For 9 crystals of space group R3, the density, density of states near the Fermi level and formation energy were calculated with r2SCAN, using the unnamed code, and are collected in the table. The mean atomic mass was obtained from the formula, not from the calculations.

```
crystal     mean atomic mass (u)  density (g/cm³)  DOS within 0.2 eV of the Fermi level (states/eV per atom)  formation energy (eV/atom)
Na2Sb2S3O3                 43.37              3.9                                                      0.134                       -0.88
Al4NiPt3                   93.98             11.2                                                      0.179                       -0.99
Pd4Si3Ge                   72.82              8.3                                                      0.268                       -0.29
Ni4Si3Ge                   48.96              7.0                                                      0.314                       -0.28
Ga7Sn                      75.85              6.4                                                      0.375                        0.13
Al4Pt3Ir                  110.67             12.8                                                      0.431                       -1.03
Ni4PtSi3                   64.26              9.1                                                      0.455                       -0.41
TiFe2BiO6                  46.45              6.6                                                      0.466                       -1.92
TaWMoN3                    83.79             13.4                                                      0.478                       -0.64
```

Crystals with a higher mean atomic mass mostly have a higher density as well. One exception is given by Ga7Sn and Ni4Si3Ge, with values of mean atomic mass of 75.85 u and 48.96 u and values of density of 6.4 g/cm³ and 7.0 g/cm³. Here the crystal with the higher mean atomic mass, Ga7Sn, has the lower density.

That Ga7Sn is less dense than Ni4Si3Ge despite heavier atoms is due to the room the atoms take up. Each occupies 19.56 Å³, compared with 11.53 Å³ in Ni4Si3Ge, and density is mean atomic mass over volume per atom. The density ranges from 3.9 g/cm³ for Na2Sb2S3O3 to 13.4 g/cm³ for TaWMoN3. The mean density is 11.0 g/cm³ for the 3 crystals that contain platinum and 7.6 g/cm³ for all others.